Calculated minimum direct gaps for crystals that contain selenium

Values of minimum direct gaps for 10 crystals that contain selenium are given below. They were computed with VASP using evGW0@r2SCAN. All structures had been relaxed beforehand using HSE06+D3. The mean atomic mass is not a calculated result. It follows from the chemical formula.

\begin{tabular}{lrrr}
\hline
crystal & structure & minimum direct gap (eV) & mean atomic mass (u) \\
\hline
In2TeSe & P-6m2 & 0.94 & 109.05 \\
In2TeSe & P-3m1 & 1.16 & 109.05 \\
Ga2TeSe & P-6m2 & 1.42 & 86.50 \\
InSe & R3m & 1.43 & 96.90 \\
W2TeSe2S & P3m1 & 1.43 & 114.21 \\
Sb2Se3 & Pnma & 1.44 & 96.09 \\
Ga7InTe3Se5 & P3m1 & 1.45 & 86.28 \\
InSe & P-6m2 & 1.46 & 96.90 \\
MoSe2 & P6\_3/mmc & 2.05 & 84.63 \\
AlIn2Se3 & P1 & 2.20 & 82.26 \\
\hline
\end{tabular}

The largest minimum direct gap in the table is that of AlIn2Se3 (2.20 eV), the smallest that of In2TeSe (P-6m2) (0.94 eV). Crystals with a larger minimum direct gap tend to have a lower mean atomic mass. The tendency does not hold for InSe (P-6m2) compared with Ga2TeSe. Although InSe (P-6m2) has the larger minimum direct gap (1.46 eV, against 1.42 eV for Ga2TeSe), its mean atomic mass of 96.90 u is higher than the 86.50 u of Ga2TeSe. Minimum direct gap is almost equal for Ga2TeSe (1.42 eV) and W2TeSe2S (1.43 eV), whereas mean atomic mass is 86.50 u and 114.21 u respectively. Crystals that contain tellurium (5 entries) have a mean minimum direct gap of 1.28 eV, the others one of 1.72 eV.